Crystals that contain scandium: band gap and formation energy

This entry covers 12 crystals that contain scandium. Their band gap and formation energy were calculated with PBEsol, using Quantum ESPRESSO. The mean atomic mass is not a calculated result. It follows from the formula.

\begin{tabular}{lrrrr}
\hline
crystal & structure & band gap (eV) & mean atomic mass (u) & formation energy (eV/atom) \\
\hline
ScPb3Se4 & Pm-3m & 0.0 & 123 & -0.68 \\
ScAlCdPt & F-43m & 0.0 & 95 & -0.57 \\
ScAuSi & half-Heusler & 0.4 & 90 & -0.72 \\
ScGaIn2As4 & P3m1 & 0.2 & 81 & -0.34 \\
YSc3Ga3In2As9 & P31m & 0.0 & 74 & -0.54 \\
Sc6RhTe2 & P-62m & 0.0 & 70 & -0.85 \\
ScMnCoMo & P4mm & 0.0 & 64 & -0.03 \\
Sc2InN3 & Pmmm & 0.6 & 41 & -1.31 \\
YSc5N6 & Cmmm & 0.0 & 33 & -2.02 \\
Sc6Al4GaInN12 & P-1 & 1.1 & 30 & -1.44 \\
Sc3NO3 & R-3m & 1.9 & 28 & -3.09 \\
Sc2BN3 & P-3m1 & 0.0 & 24 & -0.94 \\
\hline
\end{tabular}

A higher mean atomic mass usually goes with a higher formation energy here. This is a tendency, not a strict rule. ScPb3Se4 and ScMnCoMo do not fit the tendency. The mean atomic mass is 123 u for ScPb3Se4 and 64 u for ScMnCoMo. The formation energy is -0.68 eV/atom for ScPb3Se4 and -0.03 eV/atom for ScMnCoMo, so the formation energy of ScPb3Se4 is lower. The mean formation energy is -1.76 eV/atom for the 5 crystals that contain nitrogen. It is -0.53 eV/atom for the remaining ones. The formation energy is highest for ScMnCoMo, with -0.03 eV/atom. It is lowest for Sc3NO3, with -3.09 eV/atom.